## Computed band gap, ionisation energy, electron affinity and energy above the bulk of sheets that contain tellurium

The table below lists the band gap, ionisation energy, electron affinity and energy above the bulk of 18 sheets that contain tellurium, calculated with rVV10 in VASP 6.6.1.

<table>
<tr><th>crystal</th><th>form</th><th>band gap (eV)</th><th>ionisation energy (eV)</th><th>electron affinity (eV)</th><th>energy above the bulk (J/m²)</th></tr>
<tr><td>YSiTe3</td><td>3 layers</td><td>0.77</td><td>5.654</td><td>4.9</td><td>0.342</td></tr>
<tr><td>ThTe3</td><td>2 layers</td><td>0.45</td><td>5.604</td><td>5.2</td><td>0.363</td></tr>
<tr><td>Bi2Te3</td><td>single layer</td><td>0.80</td><td>5.509</td><td>4.7</td><td>0.401</td></tr>
<tr><td>ThTe2I2</td><td>3 layers</td><td>0.73</td><td>5.462</td><td>4.7</td><td>0.306</td></tr>
<tr><td>GeBiTe3</td><td>single layer</td><td>0.88</td><td>5.413</td><td>4.5</td><td>0.364</td></tr>
<tr><td>Sc4Te5Se</td><td>2 layers</td><td>0.40</td><td>5.366</td><td>5.0</td><td>0.381</td></tr>
<tr><td>InGeTe3</td><td>single layer</td><td>0.69</td><td>5.364</td><td>4.7</td><td>0.363</td></tr>
<tr><td>CrSiTe3</td><td>2 layers</td><td>0.54</td><td>5.155</td><td>4.6</td><td>0.388</td></tr>
<tr><td>GeSbTe3</td><td>single layer</td><td>0.62</td><td>5.137</td><td>4.5</td><td>0.393</td></tr>
<tr><td>SiTe2</td><td>single layer</td><td>1.12</td><td>5.128</td><td>4.0</td><td>0.348</td></tr>
<tr><td>SnSb2Te4</td><td>single layer</td><td>0.63</td><td>5.115</td><td>4.5</td><td>0.448</td></tr>
<tr><td>SiBiTe3</td><td>3 layers</td><td>0.74</td><td>5.108</td><td>4.4</td><td>0.368</td></tr>
<tr><td>Cr2SiGeTe6</td><td>single layer</td><td>0.40</td><td>5.090</td><td>4.7</td><td>0.376</td></tr>
<tr><td>MoTe2</td><td>single layer</td><td>1.03</td><td>5.017</td><td>4.0</td><td>0.444</td></tr>
<tr><td>WMoTe4</td><td>3 layers</td><td>0.86</td><td>4.849</td><td>4.0</td><td>0.478</td></tr>
<tr><td>HfTiGe2Te8</td><td>single layer</td><td>0.46</td><td>4.796</td><td>4.3</td><td>0.464</td></tr>
<tr><td>WTe2</td><td>2 layers</td><td>0.95</td><td>4.786</td><td>3.8</td><td>0.463</td></tr>
<tr><td>PdPtTe4O10</td><td>2 layers</td><td>0.46</td><td>4.561</td><td>4.1</td><td>0.918</td></tr>
</table>

No crystal here exceeds YSiTe3 in ionisation energy, and none falls below PdPtTe4O10, whose value of 4.561 eV compares with 5.654 eV for YSiTe3. Sorting the table by electron affinity shows the ionisation energy changing in the same direction in most cases, if not in all. Compare Cr2SiGeTe6 with GeBiTe3. The former has the larger electron affinity, 4.7 eV against 4.5 eV, but its ionisation energy is lower, 5.090 eV against 5.413 eV.